Crystals of space group P-43m that contain germanium: shear modulus, Debye temperature and lattice parameter a

Calculated values of shear modulus, Debye temperature and lattice parameter a are reported here for 10 crystals of space group P-43m that contain germanium. All calculations used LDA as implemented in CP2K.

| crystal | shear modulus (GPa) | elastic Debye temperature (K) | a (Å) |
|---|---|---|---|
| Ge5C3 | 113.7 | 596 | 4.79 |
| Ge7C | 60.9 | 404 | 5.32 |
| Si7Ge | 64.9 | 584 | 5.41 |
| Si5Ge3 | 63.4 | 502 | 5.46 |
| Si3Ge5 | 60.1 | 439 | 5.51 |
| SiGe7 | 57.2 | 390 | 5.56 |
| Si3Ge4Sn | 54.0 | 399 | 5.61 |
| Ge7Sn | 47.7 | 336 | 5.70 |
| SiGe4Sn3 | 41.9 | 307 | 5.88 |
| Ge3Sn5 | 33.4 | 257 | 6.12 |

Where the lattice parameter a is larger, the shear modulus is usually lower. Si7Ge and Ge7C do not follow this tendency. Si7Ge has the larger lattice parameter a (5.41 Å against 5.32 Å), but its shear modulus is higher (64.9 GPa against 60.9 GPa).